The table lists the change in volume per atom and distance to the site's neighbours of 8 point defects in crystals that contain zirconium, calculated with PET-OMat-S+D3(BJ) in UPET.

| crystal | crystal structure | defect | change in volume (%) | mean distance to neighbours (Å) |
|---|---|---|---|---|
| ZrSn3Se4S4 | P3m1 | Sb-doped, cell of 36 atoms | 1.76 | 2.8942 |
| Zr2SeS3 | P3m1 | 16.7% As | -1.12 | 2.7478 |
| ZrHf3Se2S6 | Cm | As-doped, cell of 24 atoms | 0.40 | 2.6818 |
| ZrHf2Se5S | P3m1 | Sc-doped, cell of 63 atoms | -0.02 | 2.6861 |
| ZrHfCl8 | P2 | Te-doped, cell of 30 atoms | 1.95 | 2.9229 |
| ZrHfTiS6 | P3m1 | Sb-doped, cell of 36 atoms | 0.55 | 2.8053 |
| ZrSiC2 | P3m1 | 8.33% Nb | -0.57 | 2.0524 |
| ZrSeS | C2/m | 8.33% N | -0.45 | 2.0638 |

At the two ends of the distance to the site's neighbours range are Te-doped ZrHfCl8, with 2.9229 Å, and ZrSiC2 with 8.33% Nb, with 2.0524 Å. The change in volume per atom mostly follows the distance to the site's neighbours. A crystal whose distance to the site's neighbours is larger usually also has a larger change in volume per atom. Compare Zr2SeS3 with 16.7% As and As-doped ZrHf3Se2S6: the distance to the site's neighbours of Zr2SeS3 with 16.7% As is larger (2.7478 Å against 2.6818 Å), while its change in volume per atom of -1.12 % is smaller than the 0.40 % of As-doped ZrHf3Se2S6. Averaged over the 4 crystals that contain hafnium, the distance to the site's neighbours is 2.7740 Å. For the rest it is 2.4396 Å.